Values of gap between filled and empty levels and maximum atomic spin moment for lead-doped crystals

Listed here are the gap between filled and empty levels and maximum atomic spin moment of 6 lead-doped crystals. Each value was computed with HSE06@PBE in GPAW. All calculations start from structures relaxed with r2SCAN.

```
crystal     crystal structure                             defect  gap between filled and empty levels (eV)  max. spin moment of an atom (μB)
AlPO4                  C222_1         Pb-doped, cell of 24 atoms                                       1.4                              0.19
NaHF2                    R-3m         Pb-doped, cell of 32 atoms                                       1.3                              0.20
InF3                     R-3c         Pb-doped, cell of 32 atoms                                       1.1                              0.29
GaBN2                    P3m1         Pb-doped, cell of 48 atoms                                       1.1                              0.16
Cs4AgAu3O4               Fmm2         Pb-doped, cell of 36 atoms                                       1.0                              0.14
GaInSe2                     –  Pb-doped, sheet, cell of 32 atoms                                       0.7                              0.14
```

At 1.4 eV, the gap between filled and empty levels of Pb-doped AlPO4 is the largest here. The gap between filled and empty levels of Pb-doped GaInSe2, 0.7 eV, is the smallest. A larger gap between filled and empty levels goes with a larger maximum atomic spin moment in most cases here. An exception is Pb-doped AlPO4. It has a larger gap between filled and empty levels than Pb-doped InF3 (1.4 eV and 1.1 eV), yet a smaller maximum atomic spin moment (0.19 μB and 0.29 μB).